## Point defects in crystals that contain silicon compared by defect formation energy and density of states near the Fermi level

For 15 point defects in crystals that contain silicon, defect formation energy and density of states near the Fermi level were calculated with PBEsol in VASP 6.6.1 and are tabulated below.

| crystal | crystal structure | defect | defect formation energy (eV) | DOS within 0.4 eV of the Fermi level (states/eV per atom) |
|---|---|---|---|---|
| CaMnSi | P4/nmm | Si vacancy, cell of 23 atoms | 3.210 | 0.813 |
| TiIrSi2 | P2_1/m | Ir-on-Si antisite (6-fold site), cell of 32 atoms | 0.660 | 0.546 |
| MoSiC2 | P6_3mc | C vacancy (next to 1 Mo and 3 Si), cell of 31 atoms | 1.428 | 0.476 |
| CoNiSi2 | Pmc2_1 | Si vacancy (next to 4 Co, 2 Ni and 2 Si), cell of 31 atoms | 3.436 | 0.439 |
| Ir2RuSi6 | P-3m1 | Ru-on-Si antisite (next to 4 Ir), cell of 36 atoms | 1.212 | 0.438 |
| LaPt2Si2 | I4/mmm | C interstitial, cell of 26 atoms | 0.583 | 0.412 |
| Co3PdSi4 | R3 | Pd-on-Si antisite (next to 6 Co, 1 Pd and 6 Si), cell of 32 atoms | 0.673 | 0.371 |
| WSiC2 | P3m1 | W vacancy (site 1 of 2), −0.5% biaxial strain in the (0001) plane, cell of 31 atoms | 3.551 | 0.356 |
| W2MoSi4Ge2 | Cm | Si vacancy (next to 2 Ge, 3 Si and 5 W), cell of 26 atoms | 2.784 | 0.350 |
| TaSiC2 | P6_3mc | Si-on-Ta antisite, cell of 32 atoms | −0.074 | 0.325 |
| FePtSi4 | R-3m | Si interstitial, cell of 25 atoms | 2.241 | 0.321 |
| WSiGe2O8 | Cmm2 | O vacancy (site 3 of 4), cell of 23 atoms | 4.785 | 0.234 |
| Si4Ge5Pb | R3m | Ge vacancy (site 4 of 5), cell of 29 atoms | 2.363 | 0.219 |
| NaAlSi | P4/nmm | Si vacancy, +0.75% biaxial strain in the (001) plane, cell of 23 atoms | 1.183 | 0.207 |
| CoNiSi4 | P4/mmm | H interstitial, cell of 25 atoms | 0.926 | 0.163 |

Extremes of defect formation energy: the O vacancy in WSiGe2O8 at 4.785 eV and the Si-on-Ta antisite in TaSiC2 at −0.074 eV. The defect formation energy appears unrelated to the density of states near the Fermi level within this set. The density of states near the Fermi level barely separates the Si vacancy in CoNiSi2 (0.439 states/eV per atom) from the Ru-on-Si antisite in Ir2RuSi6 (0.438 states/eV per atom), whereas the defect formation energy does: 3.436 eV against 1.212 eV. Energies are given for neutral defects, referenced to the pure elements for exchanged atoms.